## Overview of the calculated change in volume per atom and distance to the site's neighbours of point defects in crystals that contain carbon

For 16 point defects in crystals that contain carbon, the change in volume per atom and distance to the site's neighbours were calculated with rev-vdW-DF2 using VASP, and the results are given in the table.

| crystal | crystal structure | defect | change in volume (%) | mean distance to neighbours (Å) |
|---|---|---|---|---|
| CdCN2 | R-3m | 25% Ga | -3.67 | 2.2688 |
| PtSiSnC | R3m | 25% As | -3.26 | 2.0729 |
| B2TeC | R3m | 25% As | -3.06 | 2.0335 |
| C | P6_3/mmc | 3.57% N | -1.37 | 1.4096 |
| Tl2HgC2 | P-3m1 | 25% Au | -0.78 | 2.1924 |
| TiNb2C3 | P-3m1 | 16.7% N | -0.73 | 2.2319 |
| Si2GeSnC2 | P3m1 | 25% Ga | -0.47 | 2.3040 |
| GeSnPbC | R3m | 25% Ga | -0.47 | 2.6408 |
| PbC2O4 | P-1 | N-doped, cell of 28 atoms | -0.04 | 1.3079 |
| GeSn3C2 | P3m1 | 8.33% B | 0.30 | 2.2856 |
| Si3Ge5Sn3C | P3m1 | 6.67% Al | 0.36 | 2.5013 |
| GeSn6C5 | P3m1 | 20% N | 1.66 | 2.2194 |
| H6C6Br3N | P2_1/m | I-doped, cell of 32 atoms | 2.05 | 2.1170 |
| SiC | P-6m2 | In-doped, cell of 36 atoms | 2.34 | 2.0833 |
| NbV2C3 | P-3m1 | 25% W | 2.71 | 2.1680 |
| GeSiC2 | P-6m2 | Bi-doped, cell of 36 atoms | 6.43 | 2.1578 |

For the crystals considered here, change in volume per atom and distance to the site's neighbours vary largely independently of each other. Values of the distance to the site's neighbours range from 1.3079 Å for N-doped PbC2O4 to 2.6408 Å for GeSnPbC with 25% Ga.